We calculated the net spin moment per atom and band gap of 10 crystals that contain oxygen. The method was mBJ, and the program was VASP 6.6.1. The results are in the table. The geometries came from an earlier relaxation with PBEsol. Unlike the other columns, the mean atomic mass was not computed. It was derived from the formula.

| crystal | structure | net moment per atom (μB) | mean atomic mass (u) | band gap (eV) |
|---|---|---|---|---|
| BiFeO3 | R3c | 0.00 | 62.6 | 2.35 |
| LaScFeBiO6 | R3 | 0.50 | 54.5 | 2.34 |
| TaFeO4 | I-4m2 | 0.00 | 50.1 | 2.79 |
| HfVO4 | Cm | 0.17 | 48.9 | 2.04 |
| SrCeAlO4 | I4mm | 0.14 | 45.5 | 0.77 |
| Co2WSiO7 | Cm | 0.55 | 40.2 | 2.73 |
| TiCu2SnO6 | R3 | 0.20 | 39.0 | 0.00 |
| TiMn2SnO6 | R3 | 0.00 | 37.2 | 1.75 |
| TiNi4GeO8 | F-43m | 0.57 | 34.5 | 3.32 |
| NiCO3 | R-3c | 0.00 | 23.7 | 5.23 |

Net spin moment per atom and mean atomic mass showed no clear relation in this table.